The table below holds the band gap and lattice parameter a of 16 crystals of space group Fm-3m that contain chlorine, obtained from LDA calculations performed in VASP.

```
crystal	band gap (eV)	a (Å)
K2WCl6	0.0	9.410
K2TiCl6	1.9	9.419
K2MoCl6	0.0	9.446
K2TaCl6	0.0	9.500
K2SnCl6	2.1	9.653
Tl2TeCl6	2.1	9.744
Rb2SnCl6	2.1	9.771
K2TeCl6	2.1	9.786
Rb2TeCl6	2.2	9.886
Li6ZnCl8	4.3	9.936
Li6MgCl8	6.1	9.966
Cs2SnCl6	2.3	10.006
Li6CdCl8	4.0	10.061
Cs2TeCl6	2.3	10.088
CaLi6Cl8	6.0	10.123
CsTlCl3	0.4	10.811
```

A larger band gap mostly goes with a larger lattice parameter a. The trend does not hold for Rb2TeCl6 and CsTlCl3. Although the band gap of Rb2TeCl6 is larger (2.2 eV versus 0.4 eV), its lattice parameter a, 9.886 Å, is smaller than that of CsTlCl3, 10.811 Å. The 4 crystals that contain lithium have a mean band gap of 5.1 eV, the others one of 1.5 eV. The band gap grows steadily as one element descends its group: K2TeCl6 2.1 eV, Rb2TeCl6 2.2 eV, Cs2TeCl6 2.3 eV.